Computed density of states near the Fermi level and mean nearest-neighbour distance of crystals that contain germanium

Here we have 14 crystals that contain germanium. Their density of states near the Fermi level and mean nearest-neighbour distance were computed with optB88-vdW, using CP2K 2026.2. The mean atomic mass simply comes from the formula and is not an output of the calculations.

<table>
<tr><th>crystal</th><th>structure</th><th>DOS within 0.2 eV of the Fermi level (states/eV per atom)</th><th>mean atomic mass (u)</th><th>mean nearest-neighbour distance (Å)</th></tr>
<tr><td>Ti3NbGe2</td><td>I4mm</td><td>0.787</td><td>64</td><td>2.65</td></tr>
<tr><td>IrRuSiGe</td><td>P4mm</td><td>0.534</td><td>99</td><td>2.58</td></tr>
<tr><td>GeBiSbS4</td><td>R3m</td><td>0.493</td><td>76</td><td>2.62</td></tr>
<tr><td>ScInGe2Te5</td><td>P3m1</td><td>0.408</td><td>105</td><td>2.89</td></tr>
<tr><td>TiGe2</td><td>Fddd</td><td>0.386</td><td>64</td><td>2.65</td></tr>
<tr><td>LaRhGe3</td><td>I4mm</td><td>0.331</td><td>92</td><td>2.62</td></tr>
<tr><td>ZrTaSi2Ge2</td><td>C2</td><td>0.299</td><td>79</td><td>2.66</td></tr>
<tr><td>PdPtSiGe</td><td>P2_1/m</td><td>0.291</td><td>101</td><td>2.48</td></tr>
<tr><td>PdPtGe2</td><td>Pmc2_1</td><td>0.283</td><td>112</td><td>2.53</td></tr>
<tr><td>PdRuGe2</td><td>Pmc2_1</td><td>0.202</td><td>88</td><td>2.51</td></tr>
<tr><td>Ge3Se2S4</td><td>P-3m1</td><td>0.157</td><td>56</td><td>2.51</td></tr>
<tr><td>GeSn2C</td><td>P-4m2</td><td>0.141</td><td>81</td><td>2.41</td></tr>
<tr><td>GeSeS</td><td>P2_1/m</td><td>0.140</td><td>61</td><td>2.51</td></tr>
<tr><td>Si2GeSnC2</td><td>Cm</td><td>0.067</td><td>45</td><td>2.04</td></tr>
</table>

- There is a clear tendency in the table for a higher density of states near the Fermi level to come with a larger mean nearest-neighbour distance.
- The tendency does not hold for IrRuSiGe compared with ZrTaSi2Ge2. Although the density of states near the Fermi level of IrRuSiGe is higher, at 0.534 states/eV per atom against 0.299 states/eV per atom, its mean nearest-neighbour distance of 2.58 Å is smaller than the 2.66 Å of ZrTaSi2Ge2.
- Likewise, when we compare Ti3NbGe2 with ScInGe2Te5, we see a higher density of states near the Fermi level for Ti3NbGe2 (0.787 states/eV per atom vs. 0.408 states/eV per atom) together with a smaller mean nearest-neighbour distance (2.65 Å vs. 2.89 Å).
- For the density of states near the Fermi level, the extremes are Ti3NbGe2 (0.787 states/eV per atom) and Si2GeSnC2 (0.067 states/eV per atom).